## Calculated elastic constant C13, formation energy, elastic constant C44 and Young's modulus across crystals that contain tin

Using PET-MAD-S 1.6 in UPET 0.3.1, we calculated the elastic constant C13, formation energy, elastic constant C44 and Young's modulus of 11 crystals that contain tin, and the results are listed below.

| crystal | C13 (GPa) | formation energy (eV/atom) | C44 (GPa) | Young's modulus (GPa) |
|---|---|---|---|---|
| Sn5PbC6 (P3m1) | 45.0 | 0.86 | 69 | 198 |
| K2SnPbH6 (P4/mmm) | 6.1 | 0.11 | 8 | 36 |
| Si2GeSn (P31m) | 28.4 | 0.09 | 32 | 100 |
| Si5Ge6Sn3 (R3m) | 33.9 | 0.08 | 32 | 89 |
| LiCu3Sn2 (P-3m1) | 47.7 | 0.07 | 25 | 51 |
| CdAuSn2 (P-3m1) | 41.5 | −0.07 | 10 | 39 |
| Pt5SnPb (P4/mmm) | 130.8 | −0.22 | 41 | 114 |
| GeSn2Te2Se (P3m1) | 20.0 | −0.23 | 26 | 45 |
| CuPdSn2 (R3) | 63.5 | −0.23 | 48 | 66 |
| Si3GeSn2N8 (R3m) | 96.3 | −0.44 | 146 | 386 |
| Cs4WSnCl12 (P4/mmm) | 8.3 | −1.71 | 9 | 17 |

The table spans formation energy values from −1.71 eV/atom for Cs4WSnCl12 up to 0.86 eV/atom for Sn5PbC6. There is no obvious link between formation energy and elastic constant C13 among these crystals.